Using r2SCAN as implemented in VASP 6.6.1, we obtain the effective electron mass, volume per atom and effective hole mass of 12 crystals that contain aluminium, shown in the table. Unlike the other columns, the mean atomic mass comes directly from the formula rather than from the calculations.

```
crystal,structure,electron mass (mₑ),mean atomic mass (u),volume per atom (Å³),hole mass (mₑ)
La2YAlO6,P2_1,0.581,49.0,14.95,1.85
Sc2AlGa2N5,C2/m,0.508,32.6,10.09,0.59
Al5GaSb2P4,Cm,0.353,47.7,23.12,0.32
Al4Ga3InN8,Cm,0.249,34.0,11.38,0.85
Al3Ga3SbAs3P2,Cm,0.209,58.2,22.92,0.26
Al5GaSb6,Cm,0.142,77.9,29.44,0.17
Al3Ga3Sb4As2,Pmm2,0.132,77.2,27.01,0.14
AlIn3P4,Cm,0.119,61.9,24.28,0.25
Al2Ga3InAs6,Cm,0.089,69.0,23.69,0.19
AlGa4As5,R3m,0.065,68.0,22.78,0.14
AlGaIn4As6,Cm,0.035,83.8,26.48,0.08
AlIn4As5,R3m,0.032,86.1,27.32,0.08
```

- The data show a broad trend in which the mean atomic mass is higher where the volume per atom is larger.
- Al5GaSb2P4 departs from this trend: its volume per atom is larger than that of AlGa4As5 (23.12 Å³ against 22.78 Å³), yet its mean atomic mass is lower (47.7 u against 68.0 u).
- Separating the 6 crystals that contain arsenic from the rest gives mean values of volume per atom of 25.03 Å³ and 18.88 Å³, respectively.